Table of band gap and lattice parameter b, crystals of space group Pmn2_1 that contain phosphorus

This entry records calculated band gap and lattice parameter b for 6 crystals of space group Pmn2_1 that contain phosphorus. All values were obtained with PBE+D3(BJ) as implemented in GPAW 26.7.0. It is known that PBE+D3(BJ) tends to give band gaps below the measured values.

| crystal | band gap (eV) | b (Å) |
|---|---|---|
| ZrPbPBr | 0.00 | 9.043 |
| Bi2PICl2 | 0.96 | 10.828 |
| Ga2AsP | 0.98 | 7.918 |
| GaInP2 | 1.01 | 8.056 |
| Al2AsP | 1.34 | 7.870 |
| AlInP2 | 1.38 | 8.017 |

Of the crystals in the table, Bi2PICl2 has the largest lattice parameter b (10.828 Å) and Al2AsP the smallest (7.870 Å). On the whole, the lattice parameter b is smaller where the band gap is larger, though the tendency is not strict. Bi2PICl2 and ZrPbPBr run against this tendency. Bi2PICl2 has the larger band gap of the two (0.96 eV against 0.00 eV), yet its lattice parameter b is larger (10.828 Å against 9.043 Å).